### Results for crystals of space group P-4m2: density of states near the Fermi level and mean nearest-neighbour distance

Using CP2K 2026.2 at the PBE level, the density of states near the Fermi level and mean nearest-neighbour distance were computed for 18 crystals of space group P-4m2, and the table below reports them. Unlike the other columns, the mean atomic mass comes from the formula of each crystal rather than from the calculations.

| crystal | mean atomic mass (u) | DOS within 0.2 eV of the Fermi level (states/eV per atom) | mean nearest-neighbour distance (Å) |
|---|---|---|---|
| Ta5NbSb2 | 155.15 | 0.4 | 2.725 |
| HfSnSe4 | 102.18 | 0.2 | 2.682 |
| SiGe2Pb | 95.14 | 0.1 | 2.554 |
| TaSiGe2 | 88.57 | 0.8 | 2.476 |
| NiPd2RuGe2 | 86.31 | 0.8 | 2.467 |
| NiPd2MoGe2 | 85.46 | 1.0 | 2.523 |
| Si3Pb | 72.86 | 0.0 | 2.486 |
| ZrSiGe2 | 66.14 | 0.6 | 2.506 |
| Ca3Zr3Sn2C2 | 65.53 | 0.5 | 2.537 |
| HfNbO4 | 55.90 | 0.7 | 2.048 |
| InAsN2 | 54.44 | 0.2 | 2.136 |
| ZnSnO2 | 54.02 | 0.0 | 2.120 |
| AlSbP2 | 52.67 | 0.3 | 2.475 |
| BSbP2 | 48.63 | 0.3 | 2.216 |
| KNbCuN2 | 44.71 | 0.6 | 2.249 |
| ZrNbO4 | 41.35 | 0.7 | 2.061 |
| B2SbN | 39.35 | 0.3 | 1.878 |
| CuAgH2O2 | 34.24 | 0.2 | 1.433 |

Among all entries, Ta5NbSb2 shows the largest mean nearest-neighbour distance and CuAgH2O2 the smallest mean nearest-neighbour distance, with values of 2.725 Å and 1.433 Å respectively. In general, a higher mean atomic mass goes along with a larger mean nearest-neighbour distance in these crystals, with some exceptions. The comparison between HfNbO4 and KNbCuN2 departs from this pattern, since HfNbO4 has the higher mean atomic mass, 55.90 u against 44.71 u, while its mean nearest-neighbour distance is smaller, 2.048 Å against 2.249 Å.